Data on crystals of space group P-4m2 that contain nickel: maximum atomic spin moment and lattice parameter a

The table below gives the maximum atomic spin moment and lattice parameter a of 7 crystals of space group P-4m2 that contain nickel, calculated with r2SCAN in VASP. The mean atomic mass is not a calculated result but follows from the formula.

| crystal | mean atomic mass (u) | max. spin moment of an atom (μB) | a (Å) |
|---|---|---|---|
| MnFeNi3Pt3 | 109 | 3.9 | 3.7292 |
| Fe3Ni3Pt2 | 92 | 3.2 | 3.6751 |
| Co3Ni3PtW | 91 | 1.7 | 3.6506 |
| MnCoNi3Pd3 | 76 | 4.0 | 3.6907 |
| MnFeNi3Pd3 | 76 | 4.0 | 3.7156 |
| Fe3Co2Ni7 | 58 | 3.1 | 3.5327 |
| MnFeCo3Ni3 | 58 | 3.6 | 3.5064 |

There is a general tendency for a higher mean atomic mass to be accompanied by a larger lattice parameter a. One departure from the tendency involves Fe3Ni3Pt2 and MnFeNi3Pd3. Although Fe3Ni3Pt2 has the higher mean atomic mass of the two, at 92 u against 76 u, its lattice parameter a of 3.6751 Å is smaller than the 3.7156 Å of MnFeNi3Pd3.

Calculations of this kind do not show whether all of these crystals can be made, and some of them exist only on paper.